## A table of crystals that contain tin with their band gap and effective electron mass

For 12 crystals that contain tin, the band gap and effective electron mass given below were calculated with TASK using GPAW. The structures used here had first been relaxed with r2SCAN. Unlike the other columns, the mean atomic mass comes directly from the formula, not from the calculations.

```
crystal	structure	band gap (eV)	mean atomic mass (u)	electron mass (mₑ)
In2CdSnAs4	I-42m	0.5	95	0.033
Ge5SnTeSe5	P3m1	0.7	84	0.228
Ga2CdSnAs4	I-42m	0.7	84	0.047
In2CdSnAs2P2	Fmm2	1.0	84	0.070
MgAg2SnS4	I-42m	1.7	61	0.315
Ge3SnO8	C2/m	2.8	39	0.264
TiGeSn2O8	Cmm2	2.8	40	1.175
SiGe2SnO8	P-1	3.5	35	0.318
ZrSi2Ge4SnO16	Cm	3.6	34	0.393
K2SnCl6	P2_1/c	4.1	46	1.107
Si2GeSnO8	P-1	4.3	31	0.388
Si3SnO8	C2/m	5.3	28	0.465
```

The effective electron mass ranges from 0.033 mₑ for In2CdSnAs4 to 1.175 mₑ for TiGeSn2O8. The band gap and the effective electron mass tend to rise together: a larger band gap usually means a larger effective electron mass. For Si2GeSnO8 and TiGeSn2O8, the band gap is 4.3 eV and 2.8 eV, and the effective electron mass is 0.388 mₑ and 1.175 mₑ. Here the crystal with the larger band gap has the smaller effective electron mass, against the tendency. Of the crystals listed, 3 contain cadmium. Their mean effective electron mass is 0.050 mₑ, compared with 0.517 mₑ for the others.